## Maximum atomic spin moment and band gap on the k-point mesh computed for crystals that contain oxygen

The table lists the maximum atomic spin moment and band gap on the k-point mesh of 13 crystals that contain oxygen, as calculated with PBE+U in VASP 6.6.1. Zero stands for any gap under 0.1 eV.

| crystal | max. spin moment of an atom (μB) | gap on the k-point mesh (eV) |
|---|---|---|
| CsNiBO3 (P2_12_12_1) | 1.8 | 3.6 |
| LiCoO2 (Fd-3m) | 0.0 | 2.4 |
| Li3CrFe2O6 (C2/m) | 4.3 | 2.3 |
| BaLa2FeO5 (P4/mbm) | 3.7 | 2.2 |
| BaCo2B2O7 (C2) | 3.0 | 1.6 |
| Na5MnO4 (Pmn2_1) | 3.8 | 1.5 |
| LiMnCO4 (Pnma) | 3.9 | 1.3 |
| Na3V4HgO8 (C2/m) | 1.9 | 0.7 |
| Na5VO4 (Pmmn) | 1.9 | 0.3 |
| Ni2AsP2O10 (P2_1/m) | 1.8 | 0.1 |
| CoIr3O6 (Cmmm) | 2.7 | 0.0 |
| Nb5VCr3O21 (Cm) | 2.8 | 0.0 |
| CrCuP2O7 (C2) | 3.1 | 0.0 |

The maximum atomic spin moment ranges from 0.0 μB for LiCoO2 to 4.3 μB for Li3CrFe2O6. No systematic connection between the band gap on the k-point mesh and the maximum atomic spin moment can be made out from the values listed.